## Point defects in crystals that contain silver, calculated outward shift of the neighbours and maximum shift of a host atom

Calculated values (LDA, VASP) of the outward shift of the neighbours and maximum shift of a host atom are tabulated for 12 point defects in crystals that contain silver.

```
crystal     crystal structure                                                             defect  mean outward shift of neighbours (Å)  max. shift of a host atom (Å)
InAgAu3                  P3m1  In-on-Au antisite (next to 3 Ag, 6 Au and 2 In), cell of 30 atoms                                 0.046                          0.565
VGaAg2Te4                 I-4                                        V vacancy, cell of 31 atoms                                -0.286                          0.289
SrAg2Sn2               I4/mmm                                       Sn vacancy, cell of 24 atoms                                -0.636                          1.276
Ag3Au                    Cmmm                                Ag-on-Au antisite, cell of 32 atoms                                -0.005                          0.010
AgTcO4                 I4_1/a                                Ag-on-Tc antisite, cell of 24 atoms                                 0.256                          0.593
Mg2Cu3Ag                 R-3m                                Cu-on-Ag antisite, cell of 24 atoms                                -0.081                          0.093
YInAg4                  F-43m                                 Ag-on-Y antisite, cell of 24 atoms                                -0.049                          0.271
AlAg                  WC type                                Al-on-Ag antisite, cell of 36 atoms                                 0.001                          0.023
Hf2AgIrSn2                R3m                 Ir-on-Hf antisite (10-fold site), cell of 24 atoms                                -0.013                          0.065
MgAg                     R-3m                                       Mg vacancy, cell of 31 atoms                                -0.045                          0.085
NaAgSe                 P4/nmm                                       Na vacancy, cell of 23 atoms                                -0.015                          0.065
Ba2AgAuBi2              P-6m2                                Bi-on-Au antisite, cell of 24 atoms                                 0.230                          0.230
```

No tendency linking the maximum shift of a host atom to the outward shift of the neighbours can be made out from these values. The maximum shift of a host atom ranges from 0.010 Å for the Ag-on-Au antisite in Ag3Au to 1.276 Å for the Sn vacancy in SrAg2Sn2.